### Shear modulus and mean nearest-neighbour distance of crystals of four elements

We look at the shear modulus and mean nearest-neighbour distance of 9 crystals of four elements. The numbers are calculated, not measured. The method is MACE-MPA-0, and the program is MACE 0.3.16. Mean atomic mass needs no calculation of the crystal. The formula fixes it.

```
crystal             shear modulus (GPa)  mean nearest-neighbour distance (Å)  mean atomic mass (u)
NiCuAgSn (F-43m)                     25                                 2.71                 87.20
Al7CoCu4Ir4 (Cmm2)                   69                                 2.55                 79.43
Ti3Ni3SiGe2 (P-6)                    74                                 2.43                 54.78
CoIrRuSi6 (I4mm)                     31                                 2.38                 57.86
GaIn2AsN2 (Imm2)                     33                                 2.13                 67.05
SrSc2ZrO6 (P2_1/c)                   39                                 2.04                 36.48
AlGa3In4O12 (R3)                     75                                 2.02                 44.37
Mn2NiSnO6 (R3)                       70                                 2.00                 38.33
HfSi2SnO8 (I-4)                      83                                 1.74                 40.11
```

The shear modulus is highest for HfSi2SnO8 (83 GPa). It is lowest for NiCuAgSn (25 GPa). Crystals with a larger mean nearest-neighbour distance mostly have a lower shear modulus. This is a tendency, not a strict rule. An exception appears with Ti3Ni3SiGe2 and SrSc2ZrO6. Of the two, Ti3Ni3SiGe2 has the larger mean nearest-neighbour distance: 2.43 Å versus 2.04 Å. Its shear modulus, however, is higher: 74 GPa versus 39 GPa. SrSc2ZrO6 and AlGa3In4O12 are a useful pair. They share nearly the same mean nearest-neighbour distance (2.04 Å and 2.02 Å). Yet their shear modulus is clearly different (39 GPa and 75 GPa). Among the crystals that contain oxygen, 4 in all, the mean shear modulus is 67 GPa. Among the remaining ones it is 46 GPa.

Keep one limit in mind. Such calculations cannot show that every crystal here can be made. Some have only been described on paper.